The table below lists the calculated substitution energy and distance to the site's neighbours of 10 point defects in crystals that contain titanium. All values were obtained with r2SCAN+rVV10 in the unnamed code.

\begin{tabular}{lrrrr}
\hline
crystal & crystal structure & defect & substitution energy (eV) & mean distance to neighbours (Å) \\
\hline
Ti3Au & Pm-3n & Ta-doped, cell of 32 atoms & 0.31 & 2.95 \\
Ti & hcp & Zn-doped, cell of 36 atoms & -0.33 & 2.86 \\
Ti3Ga & P6\_3/mmc & Al-doped, cell of 24 atoms & 0.25 & 2.83 \\
TiRu & CsCl type & Co-doped, cell of 32 atoms & 1.23 & 2.63 \\
TiCr2 & cubic Laves & Mo-doped, cell of 24 atoms & 0.09 & 2.48 \\
TiCo2 & cubic Laves & Ir-doped, cell of 24 atoms & -0.73 & 2.41 \\
TiFe4Si3 & P4/mmm & As-doped, cell of 32 atoms & 2.31 & 2.38 \\
Ti2O & CdI2 type & S-doped, cell of 27 atoms & 4.03 & 2.27 \\
Ti3O & P-31c & F-doped, cell of 48 atoms & 2.10 & 2.19 \\
Ba2SrTi3O9 & P4mm & Ga-doped, cell of 30 atoms & 6.14 & 2.01 \\
\hline
\end{tabular}

At the upper end of the distance to the site's neighbours column stands Ta-doped Ti3Au with 2.95 Å. At the lower end stands Ga-doped Ba2SrTi3O9 with 2.01 Å. There is a general tendency for the distance to the site's neighbours to be smaller in crystals whose substitution energy is higher. Against this trend, Ta-doped Ti3Au has a higher substitution energy than Ir-doped TiCo2 (0.31 eV versus −0.73 eV), and still the distance to the site's neighbours of Ta-doped Ti3Au is larger: 2.95 Å against 2.41 Å. Among the entries, 3 contain oxygen. Their mean distance to the site's neighbours is 2.16 Å, compared with 2.65 Å for the rest. Defect energies here refer to neutral defects and to exchange of atoms with the pure elements.